### Table of transverse speed of sound and bulk modulus for crystals of space group P2/m

For 11 crystals of space group P2/m, the transverse speed of sound and bulk modulus were calculated with PET-OMAD-S using UPET 0.3.1, and the results are collected below.

```
crystal    transverse speed of sound (km/s)  bulk modulus (GPa)
Sc2AlInN4                              4.68               206.8
WMo3N4                                 4.27               352.2
Hf3CN2                                 3.50               251.5
TaNbSb4                                2.68               104.5
NbWMo2                                 2.67               242.1
Al2CuPt                                2.51               139.9
TaW6Mo                                 2.43               274.9
Cu3PtSn4                               1.94                95.3
CsKPtC2                                1.79                39.3
Ag3RhSn4                               1.52                79.5
Ag3PtSn4                               1.49                78.5
```

As a rule, the bulk modulus and the transverse speed of sound go up together here, though not in every case. TaW6Mo and Sc2AlInN4 go against this: TaW6Mo has a bulk modulus of 274.9 GPa and Sc2AlInN4 one of 206.8 GPa, but the transverse speed of sound is 2.43 km/s for TaW6Mo and 4.68 km/s for Sc2AlInN4, so that of TaW6Mo is lower. For the 3 crystals that contain molybdenum, the mean bulk modulus is 289.7 GPa, while the other crystals average 124.4 GPa.